### Table of surface energy, electron affinity, mean nearest-neighbour distance and minimum direct gap for films with (001) faces

The table lists the surface energy, electron affinity, mean nearest-neighbour distance and minimum direct gap of 15 films with (001) faces, all calculated with PBEsol in the unnamed code.

```
crystal	crystal structure	film	surface energy (J/m²)	electron affinity (eV)	mean nearest-neighbour distance (Å)	minimum direct gap (eV)
SnO2(001)	rutile	8.0 Å	2.06	5.87	2.01	0.59
AlN(001)	rock salt	10.1 Å	1.55	1.44	2.01	3.41
TaGaO4(001)	P2/c	9.9 Å	1.47	4.09	1.89	2.88
YGaO3(001)	C2/m	6.0 Å	1.42	4.24	1.90	2.18
Th2CeO6(001)	Immm	11.7 Å	1.32	2.75	2.29	1.79
Ga2O3(001)	C2/m	22.6 Å	1.24	5.74	1.86	1.10
TiO2(001)	I4_1/amd	21.5 Å	1.19	4.84	1.93	1.76
Ca2VN3(001)	C2/c	17.2 Å	1.15	2.98	1.97	1.59
ThGeO4(001)	I4_1/a	14.3 Å	1.01	3.04	1.87	3.76
Li2O(001)	Pnma	8.7 Å	0.66	1.09	1.89	2.66
ScVO4(001)	I4_1/a	10.6 Å	0.63	5.32	1.78	2.42
LaBiO4(001)	C2/c	4.1 Å	0.62	4.68	2.15	1.36
Bi2Se3(001)	Pnma	11.4 Å	0.28	4.34	2.73	1.18
LiAgF4(001)	P2_1/c	12.1 Å	0.19	7.78	1.89	0.62
WPbS4(001)	I4_1/a	7.8 Å	0.12	5.14	2.30	0.93
```

There is a tendency for the electron affinity to be smaller in crystals whose minimum direct gap is larger. The tendency does not hold for ScVO4(001) and Ca2VN3(001). The minimum direct gap of ScVO4(001) is larger (2.42 eV against 1.59 eV), but its electron affinity is larger (5.32 eV against 2.98 eV). Another exception: TaGaO4(001) has a larger minimum direct gap than Th2CeO6(001) (2.88 eV against 1.79 eV), yet its electron affinity is larger, 4.09 eV compared with 2.75 eV. The largest minimum direct gap belongs to ThGeO4(001) (3.76 eV), the smallest minimum direct gap to SnO2(001) (0.59 eV).